# Crystals of two elements: calculated volume per atom and band gap

The table below summarises the volume per atom and band gap of 8 crystals of two elements. All values were obtained from PBE+D3 calculations performed in SIESTA 5.4.2.

```
crystal             volume per atom (Å³)  band gap (eV)
Ge3N4 (Fd-3m)                     10.369           1.71
AlN (zinc blende)                 10.573           3.30
GaN (zinc blende)                 11.702           1.71
Pb2O3 (Cmcm)                      15.929           0.72
InN (zinc blende)                 16.244           0.00
SnC (zinc blende)                 16.636           0.79
ZnP2 (I4_122)                     18.633           0.80
HgTe (zinc blende)                36.094           0.00
```

For AlN 3.30 eV, GaN 1.71 eV, InN 0.00 eV, where one element moves down its group while the rest of the composition is unchanged, each step lowers the band gap. A larger volume per atom is, for the most part, accompanied by a smaller band gap. Comparing ZnP2 with Pb2O3 illustrates a departure from the trend. With a volume per atom of 18.633 Å³ against 15.929 Å³, ZnP2 might be expected to follow the pattern, yet its band gap of 0.80 eV is larger than the 0.72 eV found for Pb2O3. Averaged over the 4 crystals that contain nitrogen, the band gap is 1.68 eV. For the other crystals the mean is 0.58 eV. With PBE+D3, computed band gaps usually fall below those obtained experimentally.